Calculated density of states near the Fermi level, volume per atom and density for crystals that contain germanium

This table holds density of states near the Fermi level, volume per atom and density for 12 crystals that contain germanium. The values come from LDA calculations in SIESTA 5.4.2. Mean atomic mass comes from the formula, not from the calculations.

| crystal | structure | DOS within 0.2 eV of the Fermi level (states/eV per atom) | volume per atom (Å³) | mean atomic mass (u) | density (g/cm³) |
|---|---|---|---|---|---|
| GePb | wurtzite | 0.15 | 31.2 | 139.91 | 7.454 |
| Ge5Sn2Pb | P3m1 | 0.10 | 27.6 | 100.97 | 6.074 |
| ZrGe2 | Cmcm | 0.25 | 17.6 | 78.83 | 7.440 |
| LiAlGe | half-Heusler | 0.02 | 17.3 | 35.52 | 3.414 |
| Ta4Ge3 | C2/m | 0.62 | 17.0 | 134.53 | 13.128 |
| Ti2NbGe6 | C222 | 0.33 | 15.4 | 69.38 | 7.491 |
| Si3GeSn2C4 | R3m | 0.18 | 14.4 | 44.23 | 5.093 |
| TaWSi2Ge2 | P4mm | 0.24 | 14.4 | 94.37 | 10.896 |
| TiWSi2Ge2 | P4mm | 0.33 | 14.2 | 72.19 | 8.449 |
| CoPt3Si3Ge | Pm | 0.28 | 14.2 | 100.13 | 11.748 |
| NiPtSiGe | Pmc2_1 | 0.25 | 13.8 | 88.62 | 10.643 |
| CoNiSiGe | Pmc2_1 | 0.34 | 12.0 | 54.59 | 7.546 |

The density of states near the Fermi level ranges from 0.02 states/eV per atom for LiAlGe to 0.62 states/eV per atom for Ta4Ge3. The density of states near the Fermi level tends to be higher where the density is higher. TaWSi2Ge2 runs against this: its density is higher than that of Ti2NbGe6 (10.896 g/cm³ against 7.491 g/cm³), but its density of states near the Fermi level is lower (0.24 states/eV per atom against 0.33 states/eV per atom).